I ran PBE calculations in GPAW for 14 films with (010) faces, and the table gives the resulting surface energy and minimum direct gap.

| crystal | crystal structure | film | surface energy (J/m²) | minimum direct gap (eV) |
|---|---|---|---|---|
| ZnCdHg2S4(010) | Cm | 4.1 Å | 0.19 | 1.7 |
| ZnCdHgTe3(010) | Cm | 9.2 Å | 0.23 | 1.2 |
| Li2ScBiS4(010) | C2/m | 7.6 Å | 0.46 | 2.4 |
| Ta2O5(010) | Cmmm | 13.1 Å | 0.61 | 2.0 |
| ZnCdO2(010) | Pmc2_1 | 6.1 Å | 0.67 | 0.9 |
| ZnGeN2(010) | Pna2_1 | 13.0 Å | 1.59 | 1.5 |
| Al2O3(010) | Pnnm | 9.7 Å | 1.57 | 3.2 |
| Al3AsP2(010) | Imm2 | 17.8 Å | 0.89 | 1.6 |
| MgSiN2(010) | Pna2_1 | 6.5 Å | 1.90 | 3.0 |
| Mg3CdO4(010) | Cm | 5.1 Å | 1.12 | 2.0 |
| Zn2CdO3(010) | Imm2 | 15.3 Å | 0.82 | 0.6 |
| AlGaSbAs(010) | Cm | 4.2 Å | 0.44 | 1.7 |
| Na2Te(010) | Pnma | 7.2 Å | 0.31 | 1.6 |
| Ge2SiN4(010) | P2_1/m | 4.6 Å | 2.23 | 0.5 |

At the upper end of the surface energy values is Ge2SiN4(010) with 2.23 J/m². At the lower end is ZnCdHg2S4(010) with 0.19 J/m². The minimum direct gap and the surface energy vary largely independently of each other in these data. For the 3 crystals that contain nitrogen, the surface energy averages 1.91 J/m². The remaining crystals average 0.66 J/m².